GPAW was used to compute the band gaps of 9 crystals that contain phosphorus with PBE+D3(BJ). The table collects the results. Before these calculations, the structures had been relaxed with PBEsol. One column needs no calculation. The mean atomic mass comes straight from the formula.

| crystal | structure | mean atomic mass (u) | band gap (eV) |
|---|---|---|---|
| CdSnP2 | R3m | 73.3 | 0.00 |
| In3AuP4 | Pmmm | 83.2 | 0.00 |
| Ga2PN | P3m1 | 46.1 | 0.00 |
| GaBiAsP | P3m1 | 96.1 | 0.00 |
| Ga2InAs2P | I-4m2 | 72.5 | 0.47 |
| NaSnP | P6_3mc | 57.6 | 0.63 |
| GaAlP2 | Cm | 39.7 | 1.61 |
| Al4GaP5 | Cm | 33.3 | 1.62 |
| LuPO4 | I4_1/amd | 45.0 | 6.12 |

Crystals with a larger band gap mostly have a lower mean atomic mass. The rule is not strict, though. Not every crystal fits. Ga2InAs2P has a larger band gap than Ga2PN, 0.47 eV against 0.00 eV. Yet its mean atomic mass is higher, 72.5 u against 46.1 u.